**Maximum shift of a host atom, defect formation energy and outward shift of the neighbours of point defects in crystals that contain niobium**

For 15 point defects in crystals that contain niobium, the maximum shift of a host atom, defect formation energy and outward shift of the neighbours given here were calculated with PBEsol, using GPAW.

```
crystal	crystal structure	defect	max. shift of a host atom (Å)	defect formation energy (eV)	mean outward shift of neighbours (Å)
Li3NbTe2S2	Cmm2	S-on-Te antisite, cell of 32 atoms	0.3	-1.2	-0.29
Ta3NbSi4C8	I-4m2	Si-on-Ta antisite (site 2 of 2), cell of 32 atoms	0.1	-0.9	-0.14
NbCu2	cubic Laves	Cu vacancy, cell of 23 atoms	0.1	1.5	-0.13
NbAl6W	C2/m	Al vacancy (next to 8 Al, 3 Nb and 1 W), cell of 23 atoms	0.2	1.6	-0.06
TaNbAl6	C2/m	Al vacancy (next to 8 Al, 3 Nb and 1 Ta), cell of 23 atoms	0.1	2.8	-0.05
HfTaNbC3	P3m1	Ta-on-Hf antisite, cell of 24 atoms	0.0	0.8	-0.04
Nb6AlIn	Pm-3	Nb-on-In antisite, cell of 32 atoms	0.0	-0.2	-0.03
NbSiAs	P4/nmm	As vacancy, cell of 23 atoms	0.1	2.9	-0.01
Nb3Rh	Pm-3n	Rh vacancy, cell of 31 atoms	0.0	4.6	0.00
TaNbW2C4	P3m1	Nb-on-Ta antisite, cell of 32 atoms	0.0	0.0	0.01
HfNbS4	–	Hf vacancy, sheet, cell of 35 atoms	0.1	5.6	0.01
Ta2NbC3	P-3m1	Nb vacancy, cell of 23 atoms	0.1	4.8	0.03
NbMoAs2	P-3m1	As-on-Nb antisite (site 1 of 2), cell of 32 atoms	0.3	3.3	0.04
Nb4BP2C	P-3m1	C vacancy, cell of 31 atoms	0.0	2.0	0.04
Ti3NbSi2C2	Pmm2	Ti vacancy (site 1 of 3), cell of 31 atoms	0.2	3.6	0.19
```

As a rule, though with some exceptions, the crystals with the higher defect formation energies also have the larger outward shifts of the neighbours. The Al vacancy in TaNbAl6 goes against this trend. Its defect formation energy is higher than that of the Nb-on-Ta antisite in TaNbW2C4, 2.8 eV against 0.0 eV. Yet its outward shift of the neighbours is smaller, -0.05 Å against 0.01 Å.

The tendency is broken again by the Rh vacancy in Nb3Rh and the C vacancy in Nb4BP2C. With 4.6 eV, the defect formation energy of the Rh vacancy in Nb3Rh is higher than the 2.0 eV of the C vacancy in Nb4BP2C, whereas its outward shift of the neighbours is smaller, at 0.00 Å compared with 0.04 Å. The Ti vacancy in Ti3NbSi2C2 shows the largest outward shift of the neighbours in the table (0.19 Å), while the smallest belongs to the S-on-Te antisite in Li3NbTe2S2 (-0.29 Å). The energies listed are for neutral defects, where atoms are exchanged with the pure elements.